Maximum atomic spin moment and mean nearest-neighbour distance across crystals that contain vanadium

Here we have 13 crystals that contain vanadium, and for each one the table lists the maximum atomic spin moment and mean nearest-neighbour distance, which we calculated with r2SCAN in VASP 6.6.1. Calculations of this kind do not show whether all of these crystals can be made, and some of them exist only on paper.

```
crystal   structure  max. spin moment of an atom (μB)  mean nearest-neighbour distance (Å)
VGaO3           R3c                              1.87                               1.9357
Ti3VO8         Cmmm                              0.97                               1.9371
VWO4           Pnc2                              2.09                               1.9472
Hf2TiVO8       Imm2                              0.98                               1.9593
LiVMnF6      P4_2nm                              4.58                               1.9700
TiV2RuO6         R3                              1.88                               1.9728
V2O3           R-3c                              1.90                               1.9730
Hf3VO8        P-4m2                              1.11                               2.0131
LaVO3          R-3c                              1.81                               2.0766
Sr2VO4       I4/mmm                              0.99                               2.0997
Zr2VN3       I4/mmm                              2.04                               2.1722
HfTiV2S8       Cmm2                              1.46                               2.3571
VAg8         I4/mmm                              2.75                               2.8884
```

If you try to match maximum atomic spin moment against mean nearest-neighbour distance, nothing systematic comes out here. Among these crystals, VAg8 has the largest mean nearest-neighbour distance, 2.8884 Å, while VGaO3 has the smallest, 1.9357 Å.